We look at 8 point defects in crystals that contain oxygen. The table gives their maximum shift of a host atom and outward shift of the neighbours. The values were calculated in VASP 6.6.1 with PBE.

\begin{tabular}{lrrrr}
\hline
crystal & crystal structure & defect & max. shift of a host atom (Å) & mean outward shift of neighbours (Å) \\
\hline
YTaO4 & P2\_1 & Y vacancy, cell of 23 atoms & 0.92 & 0.196 \\
HfSiO4 & Cmmm & O vacancy (next to 1 Si), cell of 23 atoms & 0.18 & 0.127 \\
Si3GeO8 & C2 & Ge-on-Si antisite (site 1 of 2), cell of 24 atoms & 0.18 & 0.123 \\
TaNbO5 & Pm & O vacancy (site 1 of 5), cell of 27 atoms & 0.24 & 0.098 \\
W3MoO12 & P4mm & W vacancy (site 3 of 3), cell of 31 atoms & 0.25 & 0.067 \\
Hf2SiGeO8 & I-4 & Si-on-Hf antisite (site 2 of 2), cell of 24 atoms & 0.34 & -0.037 \\
LuVFeO4 & R3m & O vacancy (next to 3 Lu and 1 V), cell of 27 atoms & 0.16 & -0.042 \\
Mg4SiGeO8 & P3m1 & O vacancy (site 4 of 4), cell of 27 atoms & 0.28 & -0.264 \\
\hline
\end{tabular}

Of all the crystals, the Y vacancy in YTaO4 has the largest outward shift of the neighbours. It is 0.196 Å. At the other end stands the O vacancy in Mg4SiGeO8, with −0.264 Å. Is the maximum shift of a host atom related to the outward shift of the neighbours here? The table shows no clear link. On average, the outward shift of the neighbours is −0.059 Å for the crystals that contain germanium, of which there are 3. It is 0.089 Å for the rest.